## Table of minimum direct gap, ionisation energy and electron affinity for films with (010) faces that contain oxygen

The values in this table are calculated minimum direct gap, ionisation energy and electron affinity for 9 films with (010) faces that contain oxygen, obtained with HSE06@PBE as implemented in GPAW 26.7.0. All calculations use crystal structures relaxed previously with r2SCAN.

```
crystal      crystal structure    film  minimum direct gap (eV)  ionisation energy (eV)  electron affinity (eV)
SiGeO4(010)               Cmmm   6.1 Å                     4.51                    9.31                    4.79
HfSiO4(010)               Cmmm   9.8 Å                     3.15                    8.02                    4.96
SiO2(010)                   Cc   8.7 Å                     3.73                    7.78                    4.05
Au2O3(010)                Fdd2   9.6 Å                     1.36                    7.48                    6.24
Si2N2O(010)             Cmc2_1   8.3 Å                     4.59                    7.45                    2.94
AlAgO2(010)             Pna2_1  10.3 Å                     2.49                    7.11                    4.89
NaHO(010)               P2_1/m  15.2 Å                     4.26                    5.43                    1.29
LaCO(010)                 C2/m   5.9 Å                     4.44                    5.14                    0.83
LaLuO3(010)             P2_1/m   5.6 Å                     4.08                    5.11                    1.22
```

Where the minimum direct gap is larger, the electron affinity is mostly smaller. SiGeO4(010) departs from this pattern relative to LaLuO3(010). Its minimum direct gap is larger, 4.51 eV against 4.08 eV, while its electron affinity is larger, 4.79 eV against 1.22 eV. SiGeO4(010) and LaCO(010) have nearly the same minimum direct gap, 4.51 eV and 4.44 eV, but clearly different electron affinities, 4.79 eV and 0.83 eV.